**Calculated formation energy and volume per atom across crystals that contain aluminium**

Calculations with MACE-MPA-0+D3(BJ) in MACE supplied the formation energy and volume per atom shown here for 14 crystals that contain aluminium.

| crystal | structure | formation energy (eV/atom) | volume per atom (Å³) |
|---|---|---|---|
| AlIn3N4 | P3m1 | -0.3409 | 14.4 |
| CaTiAl2O6 | R32 | -3.0994 | 9.7 |
| Al2Ga2InP5 | Pm | -0.4112 | 21.3 |
| NbAlFe2 | Heusler | -0.4192 | 12.7 |
| Al4TeSe2S | P31m | -0.6169 | 25.3 |
| ScAlGaInO6 | Cm | -2.5983 | 11.8 |
| Al2AsP | P-4m2 | -0.5004 | 21.4 |
| Al3GaO6 | Pm | -2.8925 | 9.4 |
| AlGa2N3 | Imm2 | -0.9343 | 11.1 |
| Al3InO4 | Amm2 | -2.2553 | 13.9 |
| Sc2AlInN4 | P2/m | -1.2919 | 10.8 |
| Al2SbP | P3m1 | -0.2574 | 24.1 |
| AlHO2 | Pnma | -2.5337 | 7.4 |
| AlB5N6 | Amm2 | -1.0963 | 9.4 |

Across the table, formation energy mostly increases along with volume per atom, so a larger volume per atom tends to mean a higher formation energy. Consider Al4TeSe2S and AlIn3N4. Although the volume per atom of Al4TeSe2S is larger (25.3 Å³ against 14.4 Å³), its formation energy is lower: -0.6169 eV/atom against -0.3409 eV/atom.

Also against the trend: ScAlGaInO6 has a larger volume per atom than AlB5N6 (11.8 Å³ vs. 9.4 Å³) but a lower formation energy (-2.5983 eV/atom vs. -1.0963 eV/atom). Splitting the table, the 5 crystals that contain oxygen average -2.6758 eV/atom in formation energy, while the others average -0.6521 eV/atom.